## Table of minimum direct gaps for crystals with the rock-salt structure

This page collects the minimum direct gaps of 10 crystals with the rock-salt structure, as calculated with AM05 in Elk 10.4.9. For the structures, we used geometries relaxed with PBEsol. Unlike the other columns, the mean atomic mass comes straight from the formula rather than from the calculations.

| crystal | mean atomic mass (u) | minimum direct gap (eV) |
|---|---|---|
| LiH | 4.0 | 2.726 |
| NaH | 12.0 | 4.570 |
| NaF | 21.0 | 6.336 |
| MgSe | 51.6 | 2.553 |
| KI | 83.0 | 4.062 |
| GeTe | 100.1 | 0.186 |
| TlCl | 119.9 | 2.224 |
| TlBr | 142.1 | 1.955 |
| TlI | 165.6 | 1.887 |
| PbTe | 167.4 | 0.695 |

The mean atomic mass and the minimum direct gap run roughly against each other in this table, in that a higher mean atomic mass usually comes with a smaller minimum direct gap. One exception is NaF against LiH: NaF has the higher mean atomic mass (21.0 u against 4.0 u), yet its minimum direct gap is larger, at 6.336 eV compared with 2.726 eV. Another counter-example: although TlBr has a higher mean atomic mass than GeTe (142.1 u and 100.1 u respectively), its minimum direct gap is larger, at 1.955 eV compared with 0.186 eV. In TlCl 2.224 eV, TlBr 1.955 eV, TlI 1.887 eV, where only one element moves down its group of the periodic table, the minimum direct gap goes down each time. In this set, GeTe has the smallest minimum direct gap, at 0.186 eV, and NaF the largest minimum direct gap, at 6.336 eV.